Computed outward shift of the neighbours and maximum shift of a host atom of aluminium vacancies

Using SevenNet-0 in SevenNet, we computed the outward shift of the neighbours and maximum shift of a host atom of 12 aluminium vacancies. The table summarizes these results.

| crystal | crystal structure | defect | mean outward shift of neighbours (Å) | max. shift of a host atom (Å) |
|---|---|---|---|---|
| Al5GaN6 | P3m1 | Al vacancy (site 5 of 5), cell of 47 atoms | 0.31 | 0.33 |
| Mg3Al2O6 | R3m | Al vacancy (6-fold site), cell of 43 atoms | 0.29 | 0.33 |
| Mg2Al3GaO8 | R-3m | Al vacancy, cell of 27 atoms | 0.25 | 0.28 |
| AlGaIn2O6 | R3 | Al vacancy, cell of 39 atoms | 0.20 | 0.24 |
| Al2O3 | C2/m | Al vacancy (4-fold site), cell of 29 atoms | 0.16 | 0.19 |
| Al3GaO6 | R3 | Al vacancy (site 1 of 3), cell of 39 atoms | 0.16 | 0.19 |
| AlF3 | Cmcm | Al vacancy (site 1 of 2), cell of 23 atoms | -0.02 | 0.27 |
| Al3In | I4/mmm | Al vacancy (site 1 of 2), cell of 35 atoms | -0.03 | 0.62 |
| AlIn2As3 | P3m1 | Al vacancy (site 1 of 2), cell of 47 atoms | -0.19 | 0.35 |
| GaAl3As4 | Pm | Al vacancy (site 3 of 6), cell of 31 atoms | -0.24 | 0.26 |
| AlSb | zinc blende | Al vacancy, cell of 31 atoms | -0.24 | 0.24 |
| Al2In4Sb3As3 | P3m1 | Al vacancy (next to 1 As and 3 Sb), cell of 35 atoms | -0.26 | 0.34 |

No systematic dependence of the outward shift of the neighbours on the maximum shift of a host atom appears in these data. For the 4 crystals that contain indium, the maximum shift of a host atom averages 0.39 Å. For the others, it averages 0.26 Å.